We calculated the defect formation energy and maximum shift of a host atom of 7 point defects in crystals that contain aluminium with PBEsol, using VASP, and the results are collected in the table.

| crystal | crystal structure | defect | defect formation energy (eV) | max. shift of a host atom (Å) |
|---|---|---|---|---|
| Sc2AlN3 | P-3m1 | Sc-on-Al antisite, cell of 24 atoms | −1.149 | 0.06 |
| Al2In4Sb5P | P3m1 | Al-on-In antisite (site 1 of 4), cell of 36 atoms | −0.332 | 0.13 |
| AlPt5P | P4/mmm | Al vacancy, cell of 27 atoms | 3.692 | 0.02 |
| GaAl3As4 | Cm | Ga vacancy, cell of 31 atoms | 3.714 | 0.27 |
| ScAl2N3 | Cm | N vacancy (site 1 of 6), cell of 35 atoms | 4.317 | 0.09 |
| AlGa2N3 | Cm | Ga vacancy (site 1 of 4), cell of 23 atoms | 7.547 | 0.17 |
| ScAlIn2O6 | P-6m2 | Sc vacancy, cell of 39 atoms | 13.422 | 0.54 |

The largest maximum shift of a host atom in the table belongs to the Sc vacancy in ScAlIn2O6, at 0.54 Å, and the smallest to the Al vacancy in AlPt5P, at 0.02 Å. There is a tendency here: where the maximum shift of a host atom is larger, the defect formation energy is mostly higher as well. The tendency does not always hold. For the Sc-on-Al antisite in Sc2AlN3 the maximum shift of a host atom is 0.06 Å, for the Al vacancy in AlPt5P it is 0.02 Å. The defect formation energy of the Sc-on-Al antisite in Sc2AlN3 is −1.149 eV, which is lower than the 3.692 eV of the Al vacancy in AlPt5P.

The defects carry no charge, and the energies assume that atoms are exchanged with the pure elements.